Here you will find 16 point defects in crystals that contain oxygen together with their maximum atomic spin moment and maximum gap near the Fermi level. Every value comes from a revPBE calculation run in SIESTA. Before these calculations, the crystal structures had been relaxed with PBEsol.

| crystal | crystal structure | defect | max. spin moment of an atom (μB) | max. gap near the Fermi level (eV) |
|---|---|---|---|---|
| ScTaO4 | I-4m2 | N-doped, cell of 30 atoms | 0.64 | 1.4 |
| LaYSc2O6 | R3 | Sc vacancy (site 1 of 2), cell of 29 atoms | 0.53 | 3.7 |
| TiO2 | P4_2/mnm | Ti vacancy, cell of 23 atoms | 0.75 | 1.7 |
| V2AlAuO7 | C2 | Mo-doped, cell of 33 atoms | 0.26 | 1.5 |
| Ba2TaAlO6 | P4/mmm | Al vacancy, cell of 39 atoms | 0.35 | 1.1 |
| MgZnO2 | P-4m2 | Mg vacancy, cell of 31 atoms | 0.34 | 2.1 |
| SrTiO3 | cubic perovskite | H interstitial, cell of 41 atoms | 0.41 | 0.9 |
| Na2AlCoO4 | C2/m | Co vacancy, cell of 31 atoms | 0.82 | 0.7 |
| LaYH2O4 | Pm | H interstitial, cell of 33 atoms | 0.38 | 2.9 |
| ScAl3O6 | Cm | Al vacancy (site 2 of 3), cell of 29 atoms | 0.60 | 4.0 |
| SiO2 | P4_12_12 | H interstitial, cell of 25 atoms | 0.89 | 4.1 |
| NaHO | P2_1/m | 25% F, +0.75% biaxial strain in the (010) plane | 0.57 | 2.6 |
| BaSrTi2O6 | Pm | 12.5% V | 0.73 | 1.2 |
| LuBO3 | R-3c | 25% Zn | 0.29 | 3.7 |
| MoPO5 | P4/n | Sn-doped, cell of 28 atoms | 0.58 | 2.1 |
| LaSc2BiO6 | R3 | 12.5% Zr | 0.52 | 1.9 |

For these crystals, maximum atomic spin moment and maximum gap near the Fermi level vary largely independently of each other. At the upper end of the maximum atomic spin moment range is the H interstitial in SiO2, with 0.89 μB. At the lower end is Mo-doped V2AlAuO7, with 0.26 μB.